# Crystals of four elements: band gaps

For 10 crystals of four elements, the table gives the band gaps. These are calculated values, obtained with PBE in PySCF. The mean atomic mass column is derived from the formula and is not a computed property.

| crystal | structure | mean atomic mass (u) | band gap (eV) |
|---|---|---|---|
| Rb2K2SeS4 | Cmm2 | 51 | 1.410 |
| Ge2BiSb3Te8 | C222 | 124 | 0.000 |
| AlGa2As2N | P3m1 | 55 | 0.000 |
| BaSrZr2O6 | P4/mmm | 50 | 3.155 |
| AlIn2BiP2 | P3m1 | 88 | 0.000 |
| Ba2ZrTiO6 | Fm-3m | 51 | 2.228 |
| YSc2InN4 | P4mm | 44 | 0.425 |
| AlGa2As2P | P3m1 | 58 | 0.747 |
| GaInSbAs | R3m | 95 | 0.000 |
| AlIn2SbP2 | I4mm | 73 | 0.000 |

Although the mean atomic mass of Rb2K2SeS4 (51 u) nearly matches that of BaSrZr2O6 (50 u), the band gap of Rb2K2SeS4 is 1.410 eV, well away from the 3.155 eV of BaSrZr2O6. By and large, the mean atomic mass and the band gap move in opposite directions here: where the mean atomic mass is higher, the band gap is usually smaller. There are exceptions, Ba2ZrTiO6 among them. Its mean atomic mass (51 u) is higher than that of YSc2InN4 (44 u), while its band gap (2.228 eV) is larger than that of YSc2InN4 (0.425 eV).